The table below lists the formation energy and Poisson's ratio of 9 crystals that contain antimony, which we calculate with PBEsol in VASP 6.6.1.

\begin{tabular}{lrrr}
\hline
crystal & structure & formation energy (eV/atom) & Poisson's ratio \\
\hline
B4Sb3As & P-43m & 0.31 & 0.18 \\
Al3GaSb2As2 & Pmm2 & -0.22 & 0.27 \\
Al3InSb2As2 & Amm2 & -0.20 & 0.28 \\
Ga5In3Sb8 & I-4m2 & -0.07 & 0.28 \\
InSb & zinc blende & -0.08 & 0.29 \\
LuY3Pt4Sb4 & P-43m & -1.22 & 0.29 \\
AlIn2SbAs2 & I-4m2 & -0.19 & 0.29 \\
InBSbN & P3m1 & 0.11 & 0.30 \\
Bi3Sb & Pm & 0.01 & 0.32 \\
\hline
\end{tabular}

Of all crystals in the table, B4Sb3As has the highest formation energy (0.31 eV/atom) and LuY3Pt4Sb4 the lowest (−1.22 eV/atom). The formation energy does not follow the Poisson's ratio in any clear way here.

These results say nothing about whether every crystal here can actually be made. Some exist only on paper.